# Computed values for point defects in crystals that contain oxygen: outward shift of the neighbours, maximum shift of a host atom and defect formation energy

The table lists the outward shift of the neighbours, maximum shift of a host atom and defect formation energy of 10 point defects in crystals that contain oxygen, calculated with SevenNet-l3i5 in SevenNet.

| crystal | crystal structure | defect | mean outward shift of neighbours (Å) | max. shift of a host atom (Å) | defect formation energy (eV) |
|---|---|---|---|---|---|
| La2CuO4 | Cmce | La vacancy, cell of 27 atoms | 0.3 | 0.6 | 8.4 |
| HfTiSi2O8 | Cmmm | O vacancy (next to 1 Hf, 1 O and 2 Si), cell of 23 atoms | 0.2 | 0.4 | 4.3 |
| CuScO2 | P6_3/mmc | Cu vacancy, cell of 31 atoms | 0.1 | 0.2 | 0.6 |
| LiTi2O4 | spinel | O vacancy, cell of 27 atoms | 0.1 | 0.3 | 5.7 |
| KNbO3 | Amm2 | O vacancy (5-fold site), cell of 29 atoms | 0.1 | 0.2 | 5.3 |
| MgZn3O4 | I-42m | Mg-on-Zn antisite (site 1 of 2), cell of 32 atoms | 0.0 | 0.0 | −2.4 |
| Al3GaO6 | Cm | O vacancy (site 2 of 6), cell of 29 atoms | −0.1 | 0.3 | 7.1 |
| Ba2LuCu3O6 | P4/mmm | O vacancy (5-fold site), cell of 47 atoms | −0.2 | 0.2 | 3.9 |
| ZnO | zinc blende | O vacancy, cell of 31 atoms | −0.2 | 0.2 | 1.1 |
| Mg2Zn3O5 | R3m | O vacancy (site 2 of 5), cell of 29 atoms | −0.2 | 0.2 | 4.0 |

With 8.4 eV, the defect formation energy of the La vacancy in La2CuO4 is the highest in the table. The defect formation energy of the Mg-on-Zn antisite in MgZn3O4, −2.4 eV, is the lowest. There is a general trend in the table. When the defect formation energy is higher, the maximum shift of a host atom is in most cases larger as well. An exception can be seen in the O vacancy in LiTi2O4 and the O vacancy in HfTiSi2O8. With a defect formation energy of 5.7 eV against 4.3 eV, the O vacancy in LiTi2O4 has the higher defect formation energy, and still its maximum shift of a host atom is smaller: 0.3 Å against 0.4 Å for the O vacancy in HfTiSi2O8. If we take only the 3 crystals that contain zinc, the mean defect formation energy is 0.9 eV. The crystals outside this group give a mean of 5.0 eV.